The table lists 16 crystals of space group I4/mmm. For each, it gives the density of states near the Fermi level, transverse speed of sound and formation energy. The values were calculated with PBEsol in VASP.

| crystal | DOS within 0.2 eV of the Fermi level (states/eV per atom) | transverse speed of sound (km/s) | formation energy (eV/atom) |
|---|---|---|---|
| BaZn2P2 | 0.051 | 2.533 | -0.669 |
| Mg2Ag | 0.264 | 2.449 | -0.174 |
| YNi2P2 | 0.298 | 3.786 | -1.127 |
| Au8Pt | 0.302 | 1.220 | 0.007 |
| TaNi3 | 0.370 | 2.888 | -0.382 |
| TiNb2CN2 | 0.385 | 4.794 | -1.217 |
| Re2Si | 0.406 | 3.104 | -0.269 |
| Nb3CN2 | 0.441 | 4.583 | -1.034 |
| Hf4CN2 | 0.459 | 3.083 | -1.455 |
| NbPd3 | 0.466 | 2.899 | -0.466 |
| ZrCo2Si2 | 0.512 | 4.193 | -0.893 |
| CaPd2Ge2 | 0.522 | 2.033 | -0.740 |
| Ta2Mo3 | 0.534 | 2.833 | -0.186 |
| Nb2VCN2 | 0.575 | 4.584 | -0.986 |
| Ti4CN2 | 0.591 | 5.174 | -1.458 |
| Pd8Mo | 0.884 | 2.558 | -0.119 |

We saw a tendency in the table. Where the formation energy was higher, the transverse speed of sound was mostly lower. The tendency failed for Re2Si and CaPd2Ge2. Re2Si had a higher formation energy (-0.269 eV/atom against -0.740 eV/atom). But its transverse speed of sound of 3.104 km/s was higher than the 2.033 km/s of CaPd2Ge2.

A similar formation energy did not mean a similar transverse speed of sound. Hf4CN2 and Ti4CN2 had formation energy values of -1.455 eV/atom and -1.458 eV/atom, but transverse speed of sound values of 3.083 km/s and 5.174 km/s. The transverse speed of sound was highest for Ti4CN2 (5.174 km/s) and lowest for Au8Pt (1.220 km/s). The 5 crystals that contain carbon had a mean transverse speed of sound of 4.444 km/s. The others averaged 2.772 km/s.